We ran vdW-DF-cx calculations in SIESTA 5.4.2 for 6 crystals of space group I4mm, and the table gives their mean nearest-neighbour distance, density and effective electron mass.

```
crystal    mean nearest-neighbour distance (Å)  density (g/cm³)  electron mass (mₑ)
HfWO5                                     1.87            5.466               0.433
La3YI4O4                                  2.68            5.934               0.916
ZrHfPb2O6                                 2.15            9.035               0.308
LaY3I4O4                                  2.62            5.659               1.422
ZrSnPb2O6                                 2.16            8.364               0.317
SrLaGaO4                                  2.12            6.396               0.744
```

No crystal here exceeds the density of ZrHfPb2O6, which is 9.035 g/cm³, and none falls below that of HfWO5, which is 5.466 g/cm³. The effective electron mass and the density tend to move in opposite directions: a larger effective electron mass usually comes with a lower density. An exception appears with La3YI4O4 (effective electron mass 0.916 mₑ, density 5.934 g/cm³) and HfWO5 (effective electron mass 0.433 mₑ, density 5.466 g/cm³): the crystal with the larger effective electron mass, La3YI4O4, has the higher density.